### Computed values of volume per atom and minimum direct gap for crystals of space group R-3m that contain oxygen

I used VASP 6.6.1 with SCAN to calculate the volume per atom and minimum direct gap of 13 crystals of space group R-3m that contain oxygen. The table collects the results. I did not calculate the mean atomic mass. It follows directly from the formula of each crystal.

```
crystal  volume per atom (Å³)  mean atomic mass (u)  minimum direct gap (eV)
ZrHfO4                 10.736                    56                    4.116
AlCuO2                  9.838                    31                    2.837
CuScO2                 12.740                    35                    2.493
GaCuO2                 10.918                    41                    2.177
B6O                     7.273                    12                    2.146
LiRhO2                  9.323                    35                    2.105
NaRhO2                 10.672                    39                    2.047
ScAuO2                 13.781                    68                    2.033
Cs2O                   33.924                    94                    1.833
RbBiO2                 18.523                    82                    1.797
InAgO2                 14.662                    64                    1.475
InCuO2                 13.675                    53                    1.197
RhAgO2                 11.831                    61                    0.473
```

The volume per atom tends to grow with the mean atomic mass, with some exceptions. The tendency does not hold for ZrHfO4 and CuScO2. The mean atomic mass of ZrHfO4 is higher (56 u against 35 u), but its volume per atom (10.736 Å³) is smaller than that of CuScO2 (12.740 Å³).